The table lists volume per atom and density of states near the Fermi level for 12 crystals that contain nitrogen, all calculated with rVV10 in the unnamed code.

| crystal | structure | volume per atom (Å³) | DOS within 0.2 eV of the Fermi level (states/eV per atom) |
|---|---|---|---|
| GaB3Sb2N2 | Pmm2 | 16.0 | 0.11 |
| TaVCN | Pmm2 | 10.4 | 0.68 |
| MoBrN | P-6m2 | 15.6 | 0.88 |
| AlBSbN | P3m1 | 16.0 | 0.18 |
| Ga3InSbN3 | P3m1 | 16.6 | 0.14 |
| HfTaCN | Pmm2 | 12.1 | 0.64 |
| GaInSbN | R3m | 21.2 | 0.25 |
| GaBSbN | R3m | 15.8 | 0.13 |
| NbV2CN2 | Pm | 10.6 | 0.25 |
| Ta2NbCN2 | Pm | 12.0 | 0.23 |
| GaInSbN | Cm | 21.6 | 0.26 |
| InB3N4 | P-6m2 | 12.7 | 0.09 |

Comparing the density of states near the Fermi level with the volume per atom row by row gives no clear pattern. The 4 crystals that contain boron have a mean density of states near the Fermi level of 0.13 states/eV per atom, the others one of 0.42 states/eV per atom. MoBrN shows the highest density of states near the Fermi level here (0.88 states/eV per atom), InB3N4 the lowest (0.09 states/eV per atom).